## Results for crystals that contain manganese: formation energy and net spin moment per atom outside the frozen 4f shells

We calculate the formation energy and net spin moment per atom outside the frozen 4f shells of 8 crystals that contain manganese with PBE, using VASP 6.6.1, and collect the values in the table below. The mean atomic mass column derives from the formula of each crystal, not from the calculations.

| crystal | structure | mean atomic mass (u) | formation energy (eV/atom) | net moment per atom, without frozen 4f (μB) |
|---|---|---|---|---|
| Ho2ErMn4Sn4 | Immm | 108 | -0.250 | 1.2 |
| Er2Mg9Mn4Pb8 | Cm | 106 | 0.127 | 0.3 |
| Pr3MnSi2 | Pnma | 89 | -0.462 | 0.3 |
| Ho2MnGa10 | I4/mmm | 83 | -0.275 | 0.2 |
| Nd3Mn4Cu4 | Cmcm | 82 | 0.075 | 0.0 |
| TmMnCu5 | Pnma | 77 | -0.095 | 0.6 |
| Er3Mn4Al4 | Immm | 75 | -0.175 | 0.0 |
| SmMn2Ni4Ge4 | I-42m | 71 | -0.303 | 0.0 |

Ranking the crystals by mean atomic mass and by net spin moment per atom outside the frozen 4f shells gives broadly similar orders, with a higher mean atomic mass usually meaning a larger net spin moment per atom outside the frozen 4f shells. Ho2MnGa10 departs from this tendency: its mean atomic mass is higher than that of TmMnCu5 (83 u against 77 u), yet its net spin moment per atom outside the frozen 4f shells is smaller (0.2 μB against 0.6 μB).